## Lattice parameter a and effective electron mass of crystals of space group P4mm that contain oxygen

For 13 crystals of space group P4mm that contain oxygen, the lattice parameter a and effective electron mass were calculated with r2SCAN using GPAW, and the results are collected in the table below. The mean atomic mass is not a calculated result but follows directly from the chemical formula.

| crystal | a (Å) | electron mass (mₑ) | mean atomic mass (u) |
|---|---|---|---|
| ZrTiGe2O6 | 3.8482 | 0.43 | 38.03 |
| ZrTiSn2O6 | 3.9237 | 1.08 | 47.25 |
| BaSrTi2O6 | 3.9514 | 0.63 | 41.67 |
| BaTiO3 | 3.9851 | 0.66 | 46.64 |
| CaZrO3 | 4.0377 | 0.69 | 35.86 |
| ZrSnO3 | 4.0611 | 0.33 | 51.59 |
| SnPbO3 | 4.0732 | 0.28 | 74.78 |
| PbZrO3 | 4.1219 | 0.33 | 69.28 |
| HfPbO3 | 4.1234 | 0.33 | 86.74 |
| CaHfPb2O6 | 4.1249 | 0.28 | 72.90 |
| Ba2TiSnO6 | 5.7329 | 0.54 | 53.72 |
| Ba2HfTiO6 | 5.7637 | 0.71 | 59.70 |
| ZrSnPb2O6 | 5.7960 | 0.35 | 72.03 |

A mean effective electron mass of 0.31 mₑ is found for the 5 crystals that contain lead, and one of 0.63 mₑ for those that do not. On balance, a larger effective electron mass goes with a lower mean atomic mass in this set. Ba2HfTiO6 and ZrTiGe2O6 illustrate an exception: the effective electron mass of Ba2HfTiO6 (0.71 mₑ) is larger than that of ZrTiGe2O6 (0.43 mₑ), but the mean atomic mass of Ba2HfTiO6 (59.70 u) is higher than that of ZrTiGe2O6 (38.03 u).